### Table of maximum atomic spin moment and density of states near the Fermi level for crystals that contain platinum

For 15 crystals that contain platinum, maximum atomic spin moment and density of states near the Fermi level were computed with PBEsol, using VASP, and are collected below. No relaxation was part of these runs. The structures had already been relaxed with PBE.

```
crystal             max. spin moment of an atom (μB)  DOS within 0.2 eV of the Fermi level (states/eV per atom)
FeNi6Pt (Fm-3m)                                  3.0                                                       1.20
FeNi4Pt2 (R-3m)                                  2.9                                                       1.42
CoAgPdPt (Pmmm)                                  2.1                                                       1.40
CoNi6Pt (P4/mmm)                                 1.8                                                       1.53
Ni3Pt (Cu3Au type)                               0.7                                                       1.67
FeCoNi3Pt3 (P-4m2)                               3.0                                                       1.21
FeNi3PdPt3 (P-4m2)                               3.0                                                       1.01
Fe2Co2Au3Pt (P4mm)                               3.0                                                       0.61
MnCoPdPt (Pmmm)                                  3.5                                                       1.20
Fe3CoNiPt (Amm2)                                 2.8                                                       0.92
TiAlCoPt (Pmmm)                                  0.9                                                       0.74
Fe3Pt2 (I4/mmm)                                  2.8                                                       0.85
Fe3Pt (Cu3Au type)                               2.7                                                       1.09
Co3NiPtSi5 (P4mm)                                0.5                                                       0.67
MnFePt6 (Fm-3m)                                  3.8                                                       0.92
```

For this set, maximum atomic spin moment shows no obvious dependence on density of states near the Fermi level.